# Table of volume per atom, density of states near the Fermi level and density for crystals that contain germanium

This table gives calculated volume per atom, density of states near the Fermi level and density for 13 crystals that contain germanium. The method is PBE, and the calculations were done in SIESTA. The mean atomic mass is taken from the formula of each crystal. It is not a result of the calculations.

\begin{tabular}{lrrrrr}
\hline
crystal & structure & volume per atom (Å³) & DOS within 0.2 eV of the Fermi level (states/eV per atom) & density (g/cm³) & mean atomic mass (u) \\
\hline
Si4Ge3 & C2/m & 20.242 & 0.329 & 3.9 & 47.2 \\
CoNiSi2Ge2 & R3m & 14.437 & 0.253 & 6.1 & 53.2 \\
Nb3GeSnC3 & Pm & 17.564 & 0.407 & 6.0 & 63.3 \\
NiPdSiGe & P4mm & 14.001 & 0.313 & 7.9 & 66.5 \\
Ga4Ge3 & C2/m & 20.557 & 0.411 & 5.7 & 71.0 \\
CoNi2RuGe4 & Pm & 14.124 & 0.449 & 8.3 & 71.0 \\
Ni2PdPtGe4 & Pm & 15.516 & 0.307 & 9.5 & 88.7 \\
Co2PdPtGe4 & Pm & 15.208 & 0.406 & 9.7 & 88.7 \\
Ti2TaPd3Ge3 & Amm2 & 16.041 & 0.525 & 9.4 & 90.4 \\
PdPtSiGe & Pmn2\_1 & 16.146 & 0.249 & 10.3 & 100.6 \\
Pd3PtGe4 & Pm & 16.893 & 0.316 & 9.9 & 100.6 \\
CuPtGe2 & Pnnm & 16.916 & 0.343 & 9.9 & 101.0 \\
Pt2SiGe & P4mm & 15.783 & 0.176 & 12.9 & 122.7 \\
\hline
\end{tabular}

The volume per atom is largest for Ga4Ge3, at 20.557 Å³, and smallest for NiPdSiGe, at 14.001 Å³. The density of states near the Fermi level does not follow the volume per atom in any consistent way here. Taken as a group, the 4 crystals that contain nickel have a mean volume per atom of 14.520 Å³. The remaining crystals have a mean of 17.261 Å³. With 16.041 Å³ and 16.146 Å³, Ti2TaPd3Ge3 and PdPtSiGe have almost equal volumes per atom. Their densities of states near the Fermi level, 0.525 states/eV per atom and 0.249 states/eV per atom, are clearly apart.